We calculated the mean nearest-neighbour distance, bulk modulus and maximum zone-centre phonon frequency without LO shift of 15 crystals that contain hafnium with PET-MAD-S 1.6 in UPET. The table reports the results.

```json
[
  {"crystal": "HfCdMoO6 (P312)", "mean nearest-neighbour distance (Å)": 1.980, "bulk modulus (GPa)": 126, "max. phonon at Γ, no LO shift (cm⁻¹)": 754.4},
  {"crystal": "HfTi2CN2 (I4/mmm)", "mean nearest-neighbour distance (Å)": 2.128, "bulk modulus (GPa)": 258, "max. phonon at Γ, no LO shift (cm⁻¹)": 616.8},
  {"crystal": "HfNbCN (P-6m2)", "mean nearest-neighbour distance (Å)": 2.152, "bulk modulus (GPa)": 190, "max. phonon at Γ, no LO shift (cm⁻¹)": 636.9},
  {"crystal": "HfTi2TaN4 (Pmm2)", "mean nearest-neighbour distance (Å)": 2.160, "bulk modulus (GPa)": 238, "max. phonon at Γ, no LO shift (cm⁻¹)": 695.8},
  {"crystal": "Hf2TiC2N (I4mm)", "mean nearest-neighbour distance (Å)": 2.216, "bulk modulus (GPa)": 219, "max. phonon at Γ, no LO shift (cm⁻¹)": 693.2},
  {"crystal": "Zr4Hf3N7 (C2/m)", "mean nearest-neighbour distance (Å)": 2.260, "bulk modulus (GPa)": 215, "max. phonon at Γ, no LO shift (cm⁻¹)": 504.5},
  {"crystal": "Hf4TiC5 (C2/m)", "mean nearest-neighbour distance (Å)": 2.268, "bulk modulus (GPa)": 221, "max. phonon at Γ, no LO shift (cm⁻¹)": 659.5},
  {"crystal": "Zr4Hf3C2N5 (I4mm)", "mean nearest-neighbour distance (Å)": 2.277, "bulk modulus (GPa)": 211, "max. phonon at Γ, no LO shift (cm⁻¹)": 559.4},
  {"crystal": "Zr2HfCN2 (Immm)", "mean nearest-neighbour distance (Å)": 2.285, "bulk modulus (GPa)": 205, "max. phonon at Γ, no LO shift (cm⁻¹)": 555.6},
  {"crystal": "Hf3C2N (I4/mmm)", "mean nearest-neighbour distance (Å)": 2.289, "bulk modulus (GPa)": 223, "max. phonon at Γ, no LO shift (cm⁻¹)": 598.9},
  {"crystal": "HfTi3P3C (R3m)", "mean nearest-neighbour distance (Å)": 2.408, "bulk modulus (GPa)": 162, "max. phonon at Γ, no LO shift (cm⁻¹)": 495.6},
  {"crystal": "HfPtSi2 (Pmc2_1)", "mean nearest-neighbour distance (Å)": 2.540, "bulk modulus (GPa)": 147, "max. phonon at Γ, no LO shift (cm⁻¹)": 367.8},
  {"crystal": "HfTiMoSi6 (P2)", "mean nearest-neighbour distance (Å)": 2.541, "bulk modulus (GPa)": 153, "max. phonon at Γ, no LO shift (cm⁻¹)": 390.2},
  {"crystal": "Zr3HfSi4 (Pm)", "mean nearest-neighbour distance (Å)": 2.579, "bulk modulus (GPa)": 132, "max. phonon at Γ, no LO shift (cm⁻¹)": 395.8},
  {"crystal": "HfTaMo4 (Cmmm)", "mean nearest-neighbour distance (Å)": 2.750, "bulk modulus (GPa)": 176, "max. phonon at Γ, no LO shift (cm⁻¹)": 261.1}
]
```

On the whole, the crystals with the larger mean nearest-neighbour distance are those with the lower maximum zone-centre phonon frequency without LO shift. Compare Hf2TiC2N with HfTi2CN2. The mean nearest-neighbour distance is 2.216 Å for Hf2TiC2N and 2.128 Å for HfTi2CN2. The maximum zone-centre phonon frequency without LO shift, however, is 693.2 cm⁻¹ for Hf2TiC2N and 616.8 cm⁻¹ for HfTi2CN2, so it is higher for Hf2TiC2N. Of the crystals in the table, 3 contain silicon. Their maximum zone-centre phonon frequency without LO shift averages 384.6 cm⁻¹, against 586.0 cm⁻¹ for the others. Among these crystals, HfCdMoO6 reaches the highest maximum zone-centre phonon frequency without LO shift. The crystal with the lowest maximum zone-centre phonon frequency without LO shift is HfTaMo4.